### Maximum atomic spin moments across crystals of space group P4/mmm

For 11 crystals of space group P4/mmm, I ran LDA calculations in VASP and collected the maximum atomic spin moments in the table below. These runs start from structures that had already been relaxed with PBEsol. The mean atomic mass column needs no calculation, since it is fixed by the formula.

| crystal | max. spin moment of an atom (μB) | mean atomic mass (u) |
|---|---|---|
| La3Al2FeO9 | 2.14 | 44.7 |
| VPb2BiO6 | 0.85 | 77.0 |
| Fe6PtGe | 2.17 | 75.3 |
| Co7Cu | 1.59 | 59.5 |
| FeCo2Ni | 2.47 | 58.1 |
| TiIn2 | 0.21 | 92.5 |
| TiInCo2N | 0.88 | 58.9 |
| Sr2VCoO6 | 1.49 | 38.1 |
| FePdPt2 | 3.08 | 138.1 |
| FeNiPt2 | 2.97 | 126.2 |
| Mn2GaRh | 3.08 | 70.6 |

Sorting by mean atomic mass does not put the maximum atomic spin moment in any recognizable order. Of these crystals, 5 contain iron. Their mean maximum atomic spin moment is 2.57 μB, while the others have a mean of 1.35 μB. Compare FeCo2Ni and TiInCo2N: almost equal in mean atomic mass (58.1 u vs. 58.9 u), yet the maximum atomic spin moment differs clearly (2.47 μB vs. 0.88 μB).